## Calculated density and volume per atom of crystals that contain oxygen

For 13 crystals that contain oxygen, we calculated density and volume per atom with PET-OMat-S in UPET 0.3.1. The results are in the table. The column with mean atomic mass needs no calculation. The formula fixes it.

```
crystal            density (g/cm³)  mean atomic mass (u)  volume per atom (Å³)
HfTi3O8 (P2/m)                 5.6                  37.5                 11.18
CoPdSO (R3m)                   6.7                  53.4                 13.23
ZrO2 (Pbca)                    5.0                  41.1                 13.59
La4Zr2HfO12 (R-3)              6.9                  58.3                 13.96
CaCoO2 (P4/mmm)                4.4                  32.8                 12.34
CO2 (P6_422)                   2.9                  14.7                  8.28
GaInCdO4 (Imma)                6.5                  51.6                 13.21
Ti3SiO4 (Imm2)                 4.7                  29.5                 10.49
CeVO4 (I4_1/amd)               4.7                  42.5                 14.94
Zr3HfO8 (P-4m2)                7.0                  48.3                 11.48
TiO2 (Pbca)                    4.0                  26.6                 11.03
MgCd3O4 (Pm)                   5.6                  53.2                 15.75
Eu2O3 (P-3m1)                  7.9                  70.4                 14.86
```

Where the mean atomic mass is higher, the volume per atom is usually larger too. CoPdSO and CeVO4 break the trend. With 53.4 u, the mean atomic mass of CoPdSO is higher than the 42.5 u of CeVO4. The volume per atom of CoPdSO is smaller, though: 13.23 Å³ against 14.94 Å³. La4Zr2HfO12 and MgCd3O4 are also an exception. La4Zr2HfO12 has the higher mean atomic mass (58.3 u against 53.2 u), but its volume per atom is smaller: 13.96 Å³ against 15.75 Å³. The largest volume per atom is found for MgCd3O4 (15.75 Å³), the smallest volume per atom for CO2 (8.28 Å³).